For 11 crystals of three elements, the mean nearest-neighbour distance and formation energy were computed at the rev-vdW-DF2 level in VASP 6.6.1 and are listed here.

| crystal | structure | mean nearest-neighbour distance (Å) | formation energy (eV/atom) |
|---|---|---|---|
| BSbN2 | Amm2 | 1.61 | −0.30 |
| Au2TeO3 | Pma2 | 2.00 | −0.42 |
| AgAu3O8 | Amm2 | 2.00 | 0.09 |
| Sc2Ge3S6 | R3m | 2.50 | −1.10 |
| MgHgS2 | R3m | 2.51 | −0.73 |
| TaSn2S6 | P-3m1 | 2.55 | −0.69 |
| V4Te5Se3 | P3m1 | 2.60 | −0.44 |
| HgPbS2 | P3m1 | 2.64 | −0.20 |
| WMo3Te8 | Pmm2 | 2.73 | −0.21 |
| NbMo3Te8 | P-6m2 | 2.75 | −0.30 |
| Cd2SeS | P4/mmm | 2.79 | −0.54 |

We found no clear connection between the mean nearest-neighbour distance and the formation energy of these crystals. Cd2SeS came out with the largest mean nearest-neighbour distance, 2.79 Å, while BSbN2 had the smallest mean nearest-neighbour distance, 1.61 Å.